### Point defects in crystals that contain nickel: distance to the site's neighbours and change in volume per atom

The table below has 10 point defects in crystals that contain nickel in it. The columns are distance to the site's neighbours and change in volume per atom. None of it is measured. It all comes from PET-OMat-S runs in UPET.

| crystal | crystal structure | defect | mean distance to neighbours (Å) | change in volume (%) |
|---|---|---|---|---|
| Al2NiO4 | spinel | Zn-doped, cell of 28 atoms | 1.9723 | 0.0 |
| NiCuO4 | Imma | Sn-doped, cell of 24 atoms | 2.1010 | 5.8 |
| Ni2SiO4 | spinel | Bi-doped, cell of 28 atoms | 2.1050 | 7.5 |
| FeNi3 | Cu3Au type | Cr-doped, cell of 32 atoms | 2.5016 | 0.2 |
| AlNi | CsCl type | 25% Cr | 2.5204 | 2.6 |
| FeCo2Ni | P4/mmm | 25% Al | 2.5223 | 0.5 |
| NiSi | P2_13 | 25% Al | 2.5275 | 11.7 |
| CoNi3Si8 | Cmmm | 6.25% Ge | 2.5818 | 1.2 |
| CoNiPd | P-3m1 | 12.5% Zn | 2.6164 | 0.8 |
| NiPd2RuGe2 | P-4m2 | Au-doped, cell of 24 atoms | 2.9493 | 1.1 |

The distance to the site's neighbours runs from 1.9723 Å for Zn-doped Al2NiO4 up to 2.9493 Å for Au-doped NiPd2RuGe2. Compare the distance to the site's neighbours with the change in volume per atom. There's no clear pattern in this table.

The distance to the site's neighbours of AlNi with 25% Cr is 2.5204 Å. For NiSi with 25% Al it's 2.5275 Å. Almost the same. But the change in volume per atom is 2.6 % for one and 11.7 % for the other. Now group them. Crystals that contain oxygen: 3 of them, mean distance to the site's neighbours 2.0594 Å. All the others: mean distance to the site's neighbours 2.6028 Å.